**Calculated minimum direct gap, formation energy, density and shear modulus for crystals that contain oxygen**

Below are the minimum direct gap, formation energy, density and shear modulus of 7 crystals that contain oxygen. The calculations used PBE+D3(BJ) as implemented in VASP.

| crystal | structure | minimum direct gap (eV) | formation energy (eV/atom) | density (g/cm³) | shear modulus (GPa) |
|---|---|---|---|---|---|
| HfO2 | CdI2 type | 4.92 | -3.359 | 8.365 | 41 |
| ZnCd2SnO4 | Amm2 | 1.54 | -1.070 | 7.078 | 22 |
| ZnO | rock salt | 2.12 | -1.345 | 6.788 | 68 |
| ZnSn5O6 | Pmm2 | 1.44 | -1.297 | 5.986 | 21 |
| CdSnO2 | I4mm | 0.91 | -1.214 | 5.943 | 18 |
| ZnSn3O4 | Amm2 | 1.93 | -1.267 | 5.784 | 21 |
| AlHO2 | Pnma | 5.88 | -2.379 | 3.376 | 120 |

The shear modulus ranges from 18 GPa for CdSnO2 to 120 GPa for AlHO2. Crystals with a larger minimum direct gap mostly have a higher shear modulus as well.

HfO2 and ZnO run counter to this tendency. The minimum direct gap of HfO2 (4.92 eV) exceeds that of ZnO (2.12 eV), whereas the shear modulus of HfO2 (41 GPa) is lower than that of ZnO (68 GPa). The 4 crystals that contain tin have a mean shear modulus of 20 GPa, the others a mean of 76 GPa.